**Calculated mean nearest-neighbour distance and density of crystals that contain iron**

For 10 crystals that contain iron, we calculated the mean nearest-neighbour distance and density with MACE-MPA-0, using MACE, and gathered the results in the table. The average atomic mass comes from the chemical formula rather than from the calculations.

\begin{tabular}{lrrr}
\hline
crystal & mean atomic mass (u) & mean nearest-neighbour distance (Å) & density (g/cm³) \\
\hline
ZrFeH2 (Cmmm) & 37 & 1.96 & 6.85 \\
FeCoSi4 (P4/mmm) & 38 & 2.32 & 4.84 \\
Al6FeMo (C2/m) & 39 & 2.62 & 4.63 \\
TiFe2SnH2 (Amm2) & 47 & 1.87 & 7.39 \\
SrFeRuPbO6 (F-43m) & 55 & 2.14 & 7.18 \\
Fe6CoPd (Amm2) & 63 & 2.49 & 8.40 \\
Fe3Pd2 (R-3m) & 76 & 2.62 & 9.17 \\
FeCu2SnSe4 (Fmm2) & 77 & 2.45 & 5.44 \\
La2FeRuSi2 (P-4m2) & 82 & 2.62 & 6.52 \\
CdFe2Hg (Heusler) & 106 & 2.78 & 10.66 \\
\hline
\end{tabular}

No crystal in the table exceeds the mean nearest-neighbour distance of CdFe2Hg, at 2.78 Å, and none falls below that of TiFe2SnH2, at 1.87 Å. The mean nearest-neighbour distance generally follows the mean atomic mass. Crystals with a higher mean atomic mass mostly show a larger mean nearest-neighbour distance, even if not all of them do. The trend does not hold for FeCu2SnSe4 and Al6FeMo. With 77 u against 39 u, FeCu2SnSe4 is the one whose mean atomic mass is higher, but its mean nearest-neighbour distance is smaller (2.45 Å against 2.62 Å). The comparison of TiFe2SnH2 with FeCoSi4 also goes against the trend. The mean atomic mass of TiFe2SnH2 is higher (47 u versus 38 u), while its mean nearest-neighbour distance (1.87 Å) is smaller than that of FeCoSi4 (2.32 Å).